### Calculated lattice parameter a, band gap and density of crystals with the zinc-blende structure

The table below lists the lattice parameter a, band gap and density of 7 crystals with the zinc-blende structure, as calculated with PBE in VASP.

```
crystal  a (Å)  band gap (eV)  density (g/cm³)
MoSb      6.13           0.00             6.29
GaAs      5.75           0.16             5.05
CoSi      5.09           0.00             4.39
SiSb      6.18           0.00             4.22
BeSe      5.18           2.66             4.20
MgSe      5.99           2.54             3.19
CaSe      6.60           3.15             2.75
```

Along the series BeSe 2.66 eV, MgSe 2.54 eV, CaSe 3.15 eV, steps down the group did not all move the band gap in the same direction. Crystals with a higher density tended to have a smaller band gap.

Compared with SiSb, GaAs had a higher density, 5.05 g/cm³ against 4.22 g/cm³, and yet a larger band gap, 0.16 eV against 0.00 eV, contrary to the tendency. Splitting the table gave a mean band gap of 2.78 eV for the 3 crystals that contain selenium and of 0.04 eV for the others.